We use the unnamed code to calculate, with PBE, the density and volume per atom of 9 crystals that contain boron. The table collects the results. The column of mean atomic mass needs no calculation. We read it off the formula.

<table>
<tr><th>crystal</th><th>structure</th><th>density (g/cm³)</th><th>volume per atom (Å³)</th><th>mean atomic mass (u)</th></tr>
<tr><td>Cs2B</td><td>P6_3/mmc</td><td>2.7</td><td>56.8</td><td>92.2</td></tr>
<tr><td>BP</td><td>rock salt</td><td>3.4</td><td>10.1</td><td>20.9</td></tr>
<tr><td>SiBBr</td><td>P4/mmm</td><td>3.6</td><td>18.4</td><td>39.6</td></tr>
<tr><td>MnB6</td><td>Cmmm</td><td>3.7</td><td>7.7</td><td>17.1</td></tr>
<tr><td>TiBH</td><td>P6/mmm</td><td>4.2</td><td>7.8</td><td>19.9</td></tr>
<tr><td>BAs</td><td>wurtzite</td><td>5.1</td><td>13.9</td><td>42.9</td></tr>
<tr><td>GaBAs4</td><td>F-43m</td><td>5.2</td><td>20.1</td><td>63.4</td></tr>
<tr><td>BiB</td><td>CsCl type</td><td>9.6</td><td>18.9</td><td>109.9</td></tr>
<tr><td>Hf2B</td><td>P6/mmm</td><td>12.2</td><td>16.7</td><td>122.6</td></tr>
</table>

Of all entries, Cs2B shows the largest volume per atom (56.8 Å³), while MnB6 shows the smallest volume per atom (7.7 Å³). The mean atomic mass and the volume per atom mostly go up together in this table. Hf2B and GaBAs4 break the tendency. The mean atomic mass is higher for Hf2B (122.6 u, against 63.4 u), while the volume per atom is smaller for Hf2B (16.7 Å³, against 20.1 Å³).